Crystals that contain ruthenium: maximum zone-centre phonon frequency without LO shift, elastic constant C12, net spin moment per atom and elastic constant C44

The values in the following table are maximum zone-centre phonon frequency without LO shift, elastic constant C12, net spin moment per atom and elastic constant C44 for 11 crystals that contain ruthenium, all computed with PBEsol in the unnamed code.

| crystal | max. phonon at Γ, no LO shift (cm⁻¹) | C12 (GPa) | net moment per atom (μB) | C44 (GPa) |
|---|---|---|---|---|
| AgRu3 (Cu3Au type) | 224 | 202.41 | 0.391 | 144.4 |
| CrCoRuSi (F-43m) | 306 | 237.61 | 0.750 | 133.8 |
| VFeRu2 (Heusler) | 232 | 199.55 | 1.040 | 132.6 |
| Ba2TiRuO6 (Fm-3m) | 731 | 114.37 | 0.199 | 105.2 |
| TiAlRu (I4mm) | 387 | 118.21 | 0.218 | 96.1 |
| FeRu2Pb (Heusler) | 194 | 171.55 | 1.052 | 92.1 |
| Ba2RuSnO6 (Fm-3m) | 724 | 85.07 | 0.210 | 82.6 |
| Ba2TlRuO6 (Fm-3m) | 716 | 83.75 | 0.300 | 51.2 |
| NiRuGe (P4/nmm) | 286 | 234.51 | 0.207 | 37.4 |
| Ba2SrRuO6 (R-3) | 728 | 110.29 | 0.198 | 11.9 |
| Ba2SrRuSe6 (R-3) | 221 | 53.70 | 0.213 | 2.7 |

- The largest net spin moment per atom in the table belongs to FeRu2Pb (1.052 μB), the smallest to Ba2SrRuO6 (0.198 μB).
- Crystals with a higher maximum zone-centre phonon frequency without LO shift tend to have a smaller net spin moment per atom, though not in every case.
- CrCoRuSi and Ba2SrRuSe6 go against this tendency. CrCoRuSi has the higher maximum zone-centre phonon frequency without LO shift (306 cm⁻¹ against 221 cm⁻¹), yet its net spin moment per atom is larger (0.750 μB against 0.213 μB).
- The 5 crystals that contain barium have a mean net spin moment per atom of 0.224 μB, the others one of 0.610 μB.

Whether all of these crystals can be made is not something these calculations can tell. Some exist only on paper.